Below are the defect formation energy and outward shift of the neighbours of 9 aluminium vacancies. These were computed, not measured. We used PET-MAD-S 1.6 as run in UPET.

```
crystal	crystal structure	defect	defect formation energy (eV)	mean outward shift of neighbours (Å)
Al3Ag	Cmmm	Al vacancy (next to 2 Ag and 10 Al), cell of 31 atoms	0.714	0.0
Al5In	C2/m	Al vacancy (site 1 of 3), cell of 35 atoms	0.451	0.0
GaAl3As4	P2/m	Al vacancy (site 1 of 3), cell of 31 atoms	1.281	0.0
Al4CuRu	P4/mmm	Al vacancy, cell of 23 atoms	1.684	-0.1
TiAl	P4/mmm	Al vacancy, cell of 31 atoms	3.028	0.0
SrAl2Si2	P-3m1	Al vacancy, cell of 29 atoms	2.786	0.0
AlB2As2P	P3m1	Al vacancy (site 2 of 2), cell of 47 atoms	1.260	-0.3
MgAl3	Cmmm	Al vacancy (next to 10 Al and 2 Mg), cell of 31 atoms	0.700	0.0
AlGaSbP	R3m	Al vacancy, −2.25% biaxial strain in the (0001) plane, cell of 27 atoms	1.325	-0.3
```

We looked for a link between defect formation energy and outward shift of the neighbours. The table showed none that was clear. A similar defect formation energy did not mean a similar outward shift of the neighbours. The Al vacancy in GaAl3As4 and the Al vacancy in AlB2As2P had defect formation energy values of 1.281 eV and 1.260 eV, but outward shift of the neighbours values of 0.0 Å and -0.3 Å. The defect formation energy was highest for the Al vacancy in TiAl (3.028 eV) and lowest for the Al vacancy in Al5In (0.451 eV). Neutral defects were used. Each energy counted atoms as exchanged with the pure elements.